### Worked example: the volume per atom and bulk modulus of crystals that contain silicon

We begin with a table of 9 crystals that contain silicon. It shows the volume per atom and bulk modulus of each crystal, calculated in the unnamed plane-wave code with r2SCAN+D3(BJ)-ATM.

| crystal | structure | volume per atom (Å³) | bulk modulus (GPa) |
|---|---|---|---|
| ZrSi3O8 | P2/m | 8.935 | 284.05 |
| MgSiN2 | P3m1 | 10.722 | 167.85 |
| TiSiO4 | F-43m | 20.402 | 122.35 |
| SiO2 | rutile | 7.751 | 315.74 |
| SrSi2 | P6/mmm | 22.345 | 60.66 |
| ZrSiO4 | P-42_1m | 10.125 | 241.39 |
| SnSiO4 | Cmmm | 9.802 | 263.47 |
| NbSiO4 | Cmmm | 9.606 | 293.77 |
| LaTaSi2O8 | I-4m2 | 11.741 | 201.75 |

Among these crystals, the volume per atom is largest for SrSi2 and smallest for SiO2, with values of 22.345 Å³ and 7.751 Å³ respectively. When we compare volume per atom and bulk modulus, we find that they tend to move in opposite directions: a larger volume per atom mostly goes with a lower bulk modulus. The tendency does not hold for every pair. Compare NbSiO4 and ZrSi3O8: NbSiO4 has the larger volume per atom (9.606 Å³ against 8.935 Å³), while its bulk modulus is higher (293.77 GPa against 284.05 GPa).